# Calculated density and mean nearest-neighbour distance across crystals that contain platinum

Using r2SCAN in GPAW, we calculated the density and mean nearest-neighbour distance of 9 crystals that contain platinum, and the results are listed below. The column for mean atomic mass is taken from the formula of each crystal, not from the calculations.

| crystal | structure | density (g/cm³) | mean nearest-neighbour distance (Å) | mean atomic mass (u) |
|---|---|---|---|---|
| Hf2GaPt | Pmmm | 14.310 | 2.901 | 155.4 |
| MnPtAs | P4_2/mmc | 9.807 | 2.622 | 108.3 |
| TiAl3Pt | P3m1 | 6.236 | 2.581 | 64.8 |
| NiCu9Pt2 | P4/mmm | 11.623 | 2.545 | 85.1 |
| Ti3Pt3Si2Ge | P-62m | 10.403 | 2.505 | 95.3 |
| TiAl8Co4NiPt2 | Imm2 | 7.649 | 2.478 | 59.3 |
| Pd5Pt3Si8 | Pm | 9.293 | 2.432 | 83.9 |
| Cs2PtF6 | Fm-3m | 5.204 | 2.225 | 63.9 |
| PtO2 | Pnnm | 11.753 | 2.000 | 75.7 |

A higher mean atomic mass mostly comes with a higher density in this table, though not in every case. Exceptions exist. For MnPtAs, the mean atomic mass is 108.3 u and the density 9.807 g/cm³, for PtO2 they are 75.7 u and 11.753 g/cm³, so the mean atomic mass of MnPtAs is higher while its density is lower. Comparing MnPtAs and PtO2, MnPtAs has heavier atoms but still ends up less dense. The roomier packing of MnPtAs (18.340 Å³ per atom, versus 10.694 Å³) is what does it, since density is mean atomic mass divided by volume per atom. For density, the extremes are Hf2GaPt (14.310 g/cm³), with the highest value, and Cs2PtF6 (5.204 g/cm³), with the lowest value.